**Crystals that contain magnesium compared by elastic constant C12, longitudinal speed of sound, elastic constant C33 and density**

Calculations with PET-OMat-S in UPET 0.3.1 gave the elastic constant C12, longitudinal speed of sound, elastic constant C33 and density of the 11 crystals that contain magnesium in this table. Calculations of this kind do not establish that all these crystals can be made, and some are known only on paper.

| crystal | C12 (GPa) | longitudinal speed of sound (km/s) | C33 (GPa) | density (g/cm³) |
|---|---|---|---|---|
| Mg7Cd (P-6m2) | 22.33 | 4.817 | 59.41 | 2.634 |
| MgCdC2S6 (R-3) | 38.14 | 4.853 | 50.17 | 2.962 |
| Mg2Zn2SeS3 (P3m1) | 45.40 | 5.178 | 102.55 | 3.267 |
| CaMg2As2 (P-3m1) | 32.04 | 5.371 | 84.20 | 3.333 |
| MgSnS2 (P4/mmm) | 59.64 | 5.222 | 134.56 | 3.929 |
| Ba2MgS3 (P-3m1) | 42.76 | 4.333 | 87.27 | 3.933 |
| MgZnTe2 (P-4m2) | 18.71 | 3.664 | 54.04 | 4.468 |
| MgTiSe3 (R-3) | 41.66 | 4.404 | 85.21 | 4.544 |
| MgCd2Te3 (I-4m2) | 19.79 | 3.243 | 43.77 | 4.896 |
| MgCd5Te3Se3 (P3m1) | 31.90 | 3.332 | 63.01 | 5.122 |
| Mg5Co9P7 (P-6) | 108.42 | 6.579 | 206.47 | 5.467 |

Where the elastic constant C33 is higher, the elastic constant C12 tends to be higher as well. Mg7Cd breaks this tendency: its elastic constant C33 is higher than that of MgCdC2S6 (59.41 GPa against 50.17 GPa), yet its elastic constant C12 is lower (22.33 GPa against 38.14 GPa). At 206.47 GPa, the elastic constant C33 of Mg5Co9P7 is the highest. At 43.77 GPa, that of MgCd2Te3 is the lowest. For the 4 crystals that contain cadmium, the mean elastic constant C33 is 54.09 GPa. For the rest it is 107.76 GPa.